The table holds calculated effective electron mass and band gap. It covers 10 crystals that contain oxygen. The calculations used PBEsol in SIESTA 5.4.2. The crystal structures were relaxed beforehand with a different method, r2SCAN.

| crystal | structure | electron mass (mₑ) | band gap (eV) |
|---|---|---|---|
| In2O3 | Pbcn | 0.129 | 0.8 |
| AlIn3O6 | R3 | 0.201 | 1.7 |
| SeO3 | R-3c | 0.360 | 0.7 |
| HfSnO4 | I4_1/a | 0.382 | 3.1 |
| K2InBO4 | F-43m | 0.392 | 2.0 |
| ScGaSiGeO7 | P1 | 0.448 | 3.8 |
| SrCaZr2O6 | P4/mmm | 0.483 | 3.2 |
| Sr2ZrHfO6 | P4/mmm | 0.485 | 3.3 |
| Hf2N2O | C2/m | 1.402 | 1.9 |
| ScAlO3 | R3c | 2.741 | 4.6 |

The effective electron mass and the band gap tend to rise together. A larger effective electron mass usually comes with a larger band gap. Not every pair fits. For Hf2N2O the effective electron mass is 1.402 mₑ and the band gap is 1.9 eV. For ScGaSiGeO7 they are 0.448 mₑ and 3.8 eV. The band gap of Hf2N2O is smaller, although its effective electron mass is larger.

Measured band gaps are usually larger than those from PBEsol.